## Crystals of space group I4mm: mean nearest-neighbour distance, formation energy and elastic constant C13

For 7 crystals of space group I4mm, the mean nearest-neighbour distance, formation energy and elastic constant C13 shown below come from calculations with r2SCAN, run in the unnamed code.

```
crystal,mean nearest-neighbour distance (Å),formation energy (eV/atom),C13 (GPa)
VWGe,2.659,-0.0227,164
Ti2V2Si4As3P,2.529,-0.5613,65
ScIrSi3,2.440,-0.6616,112
TiAlIr,2.621,-0.8026,149
YSc3InN5,2.241,-1.6305,116
Ca4BiPO,2.594,-1.8116,25
BaCa3Sb2O,2.776,-1.8700,24
```

VWGe tops the list for elastic constant C13 with 164 GPa, while BaCa3Sb2O comes last with 24 GPa. As a rule, formation energy and elastic constant C13 rise together in this table. Ti2V2Si4As3P and TiAlIr go against this tendency. Ti2V2Si4As3P has the higher formation energy (-0.5613 eV/atom against -0.8026 eV/atom), yet its elastic constant C13 is lower than that of TiAlIr: 65 GPa compared with 149 GPa.